The following data cover 13 sheets that contain gallium. Their mean nearest-neighbour distance and band gap were calculated with PBEsol, using the unnamed plane-wave code.

```
crystal        mean nearest-neighbour distance (Å)  band gap (eV)
GaNiS2Cl2                                    2.294          0.000
GaNiS2BrCl                                   2.321          0.000
GaS                                          2.329          2.463
Ga2Ni2S4Br3Cl                                2.336          0.000
Ga4TeSe2S                                    2.437          1.429
Ga6Te2Se3S                                   2.442          1.948
Ga5InTe2Se3S                                 2.463          1.631
Ga3Ag3Te3Se2S                                2.501          0.000
Ga2TeSeS                                     2.530          0.000
Ga3Tl3Te3Se2S                                2.597          0.000
Ga2In2Te3Se                                  2.650          1.582
Ga2In2Te5Se                                  2.650          0.302
AlGaIn10Te12                                 2.747          1.542
```

In this table the mean nearest-neighbour distance and the band gap show no clear relation. A nearly identical mean nearest-neighbour distance need not mean a similar band gap, as GaS (2.329 Å, 2.463 eV) and Ga2Ni2S4Br3Cl (2.336 Å, 0.000 eV) show.